Crystals that contain oxygen: maximum zone-centre phonon frequency without LO shift, elastic constant C44 and static permittivity

This table collects calculated values for 11 crystals that contain oxygen. The properties shown are maximum zone-centre phonon frequency without LO shift, elastic constant C44 and static permittivity, and every value comes from PBEsol calculations in VASP 6.6.1.

\begin{tabular}{lrrrr}
\hline
crystal & structure & max. phonon at Γ, no LO shift (cm⁻¹) & C44 (GPa) & static relative permittivity \\
\hline
NaHgAs3O6 & R3 & 820.9 & 3.18 & 12.38 \\
SnSiO3 & R-3 & 775.4 & 18.41 & 9.88 \\
ScInBi2O6 & R-3 & 636.1 & 45.60 & 41.82 \\
AlBiO3 & R3c & 719.8 & 71.80 & 52.76 \\
Mg4SiSnO8 & F-43m & 778.0 & 95.94 & 9.54 \\
Ce2SnO6 & P-3m1 & 511.6 & 101.58 & 26.49 \\
ScAlO3 & R3c & 699.9 & 104.10 & 15.35 \\
MgZnO2 & I4\_1/amd & 492.9 & 111.29 & 15.86 \\
AlGaO3 & R3m & 769.2 & 113.75 & 13.19 \\
Mg3ZnO4 & P4/mmm & 601.7 & 126.58 & 12.66 \\
BSbO4 & I4\_1/amd & 965.4 & 135.85 & 12.08 \\
\hline
\end{tabular}

There is a tendency in the table: where the maximum zone-centre phonon frequency without LO shift is higher, the static permittivity is usually lower. It is a tendency, not a strict law, so some crystals may not follow it. One exception is given by AlBiO3 and MgZnO2, with values of maximum zone-centre phonon frequency without LO shift of 719.8 cm⁻¹ and 492.9 cm⁻¹ and values of static permittivity of 52.76 and 15.86. Here the crystal with the higher maximum zone-centre phonon frequency without LO shift, AlBiO3, has the higher static permittivity. Of all the crystals in the table, BSbO4 has the highest maximum zone-centre phonon frequency without LO shift, at 965.4 cm⁻¹, and MgZnO2 has the lowest maximum zone-centre phonon frequency without LO shift, at 492.9 cm⁻¹.